# Summary of volume per atom, density and band gap across crystals that contain selenium

Calculated volume per atom, density and band gap for 9 crystals that contain selenium are tabulated here. Method: PBE+D3(BJ), program: VASP 6.6.1. Unlike the other columns, the mean atomic mass needs no calculation: the formula fixes it.

| crystal | structure | mean atomic mass (u) | volume per atom (Å³) | density (g/cm³) | band gap (eV) |
|---|---|---|---|---|---|
| PbSe | Cmcm | 143.09 | 28.07 | 8.465 | 1.0 |
| WSe2 | R-3m | 113.93 | 19.53 | 9.687 | 0.0 |
| In3Se | Cu3Au type | 105.86 | 26.03 | 6.753 | 0.0 |
| SnSe | CsCl type | 98.84 | 23.98 | 6.844 | 0.0 |
| CdSe | zinc blende | 95.69 | 28.68 | 5.540 | 0.6 |
| YSe | rock salt | 83.94 | 23.15 | 6.021 | 0.0 |
| Sn5Se6S4 | P1 | 79.71 | 24.42 | 5.421 | 0.8 |
| SiSe2 | Ibam | 62.01 | 27.02 | 3.811 | 1.5 |
| MgSe | wurtzite | 51.64 | 25.86 | 3.316 | 2.7 |

Crystals with a larger band gap mostly have a lower density. The comparison between PbSe and YSe breaks the pattern. The band gap is 1.0 eV for PbSe and 0.0 eV for YSe, but the density of PbSe, 8.465 g/cm³, is higher than the 6.021 g/cm³ found for YSe.